# A table of density of states near the Fermi level and substitution energy for hafnium-doped crystals

Each row of the table is one of 11 hafnium-doped crystals. The density of states near the Fermi level and substitution energy are given for each. The calculations used PBEsol and were run in GPAW.

```
crystal   crystal structure                      defect  DOS within 0.4 eV of the Fermi level (states/eV per atom)  substitution energy (eV)
LaAgPb5              P4/mmm  Hf-doped, cell of 28 atoms                                                       0.56                     2.912
NaMg4Sc               F-43m  Hf-doped, cell of 24 atoms                                                       0.80                     1.225
TiWSi4                 F222  Hf-doped, cell of 36 atoms                                                       0.34                     0.507
Ti3AlC                Pm-3m  Hf-doped, cell of 40 atoms                                                       0.64                     0.392
Ti3VSi4                Pmmm  Hf-doped, cell of 32 atoms                                                       0.64                     0.385
TiSi2                  Fddd  Hf-doped, cell of 36 atoms                                                       0.36                     0.366
ZrCo2Si2             I4/mmm  Hf-doped, cell of 25 atoms                                                       0.57                     0.288
TiNbSi4                Amm2  Hf-doped, cell of 30 atoms                                                       0.40                     0.247
Nb3Al                 Pm-3n  Hf-doped, cell of 32 atoms                                                       1.24                     0.103
Ti2PbC             P6_3/mmc  Hf-doped, cell of 32 atoms                                                       0.53                     0.054
TiAlCu2             Heusler  Hf-doped, cell of 32 atoms                                                       0.45                    -0.019
```

In this table, knowing the substitution energy of a crystal tells you little about its density of states near the Fermi level. The two are not clearly linked. For Hf-doped Nb3Al the density of states near the Fermi level is 1.24 states/eV per atom. No crystal in the table goes above that. For Hf-doped TiWSi4 it is 0.34 states/eV per atom, and none goes below.

We treat neutral defects only. Their energies assume the atoms come from, or go to, the pure elements.